This page collects the calculated density of states near the Fermi level, Fermi velocity, lattice parameter c and formation energy of 6 crystals of the NiAs type, obtained with TPSS in VASP.

| crystal | DOS within 0.2 eV of the Fermi level (states/eV per atom) | mean Fermi velocity (×10⁵ m/s) | c (Å) | formation energy (eV/atom) |
|---|---|---|---|---|
| CoS | 0.8 | 3.1 | 5.195 | −0.2557 |
| TaS | 0.6 | 6.1 | 6.808 | −0.7030 |
| TiS | 0.5 | 2.7 | 6.498 | −1.4967 |
| VS | 0.8 | 3.5 | 6.136 | −0.8996 |
| AlSb | 0.4 | 7.3 | 6.522 | 0.0390 |
| AgPt | 0.4 | 8.5 | 9.515 | −0.0476 |

A higher Fermi velocity tends to go with a larger lattice parameter c. CoS and TiS are an exception. With 3.1 ×10⁵ m/s against 2.7 ×10⁵ m/s, CoS has the higher Fermi velocity, yet its lattice parameter c of 5.195 Å is smaller than the 6.498 Å of TiS. The lattice parameter c ranges from 5.195 Å for CoS to 9.515 Å for AgPt.